Crystals of space group Pm that contain oxygen: formation energy, shear modulus, maximum zone-centre phonon frequency without LO shift and Debye temperature

The table gives calculated formation energy, shear modulus, maximum zone-centre phonon frequency without LO shift and Debye temperature for 12 crystals of space group Pm that contain oxygen. The calculations were done in SevenNet at the SevenNet-l3i5 level.

| crystal | formation energy (eV/atom) | shear modulus (GPa) | max. phonon at Γ, no LO shift (cm⁻¹) | elastic Debye temperature (K) |
|---|---|---|---|---|
| ZnCdCu2O4 | -0.75 | 15.16 | 524.05 | 231 |
| Mg2ZnCdO4 | -1.90 | 36.21 | 565.53 | 400 |
| LaLu2YO6 | -3.51 | 41.44 | 590.01 | 317 |
| ZrNb2Pb3O9 | -2.08 | 49.22 | 610.08 | 339 |
| TiTaNb2O8 | -2.62 | 72.33 | 612.25 | 495 |
| ZrHf2SnO8 | -2.96 | 59.12 | 686.60 | 396 |
| Ca2ZrSnO6 | -2.62 | 43.42 | 720.05 | 428 |
| HfGeSn2O8 | -2.02 | 42.68 | 754.35 | 366 |
| BaCaHf2O6 | -3.33 | 37.55 | 785.10 | 314 |
| ZrHfGe2O8 | -2.43 | 28.82 | 841.06 | 313 |
| Si2GeSnO8 | -2.02 | 138.33 | 872.05 | 785 |
| Al3BiO6 | -2.40 | 28.33 | 1082.63 | 347 |

Looking at the Debye temperature, the two ends are Si2GeSnO8 (785 K) and ZnCdCu2O4 (231 K). In general, the Debye temperature and the shear modulus go up together, although not in every case.

Mg2ZnCdO4 and ZrNb2Pb3O9 depart from this pattern. The Debye temperature is higher for Mg2ZnCdO4 (400 K) than for ZrNb2Pb3O9 (339 K), yet the shear modulus of Mg2ZnCdO4, at 36.21 GPa, is lower than the 49.22 GPa found for ZrNb2Pb3O9. On average, the Debye temperature is 494 K for the 4 crystals that contain tin and 344 K for the rest.